Calculations with PET-MAD-S 1.6 in UPET 0.3.1 gave the volume per atom, density and shear modulus listed here for 13 crystals that contain carbon. Mean atomic masses come from the formulas, not from the calculations.

```
crystal    structure  volume per atom (Å³)  density (g/cm³)  shear modulus (GPa)  mean atomic mass (u)
Si10SnC           Cm                 19.26             2.96                   57                  34.3
SiPbC2          P3m1                 14.20             7.58                   90                  64.8
TaNbC           P31m                 13.87            11.41                  106                  95.3
SnC        rock salt                 13.35             8.13                  111                  65.4
WMoC             R3m                 12.26            13.17                  106                  97.3
Hf3TiC4       P4/mmm                 11.99            10.93                  177                  78.9
Al2CS           R-3m                 11.93             3.41                  118                  24.5
Hf2TaNbC4       Imma                 11.71            12.03                  168                  84.9
Hf3TaWC5        Imm2                 11.62            13.72                  159                  96.0
Hf2Ta2WC5       Imm2                 11.38            14.05                  120                  96.3
ZrNb4C2N3       R-3m                 11.36             7.73                  123                  52.9
W4C3            Cmmm                 11.12            16.46                  181                 110.2
V6CN2           P312                 10.46             6.10                  127                  38.4
```

The shear modulus is highest for W4C3 (181 GPa) and lowest for Si10SnC (57 GPa). A larger volume per atom is, as a rule, accompanied by a lower shear modulus. Hf3TiC4 and Hf2Ta2WC5 go against this tendency. The volume per atom of Hf3TiC4 is larger (11.99 Å³ against 11.38 Å³), yet its shear modulus is higher: 177 GPa against 120 GPa. The volume per atom hardly differs between Al2CS (11.93 Å³) and Hf2TaNbC4 (11.71 Å³), while the shear modulus does: 118 GPa against 168 GPa.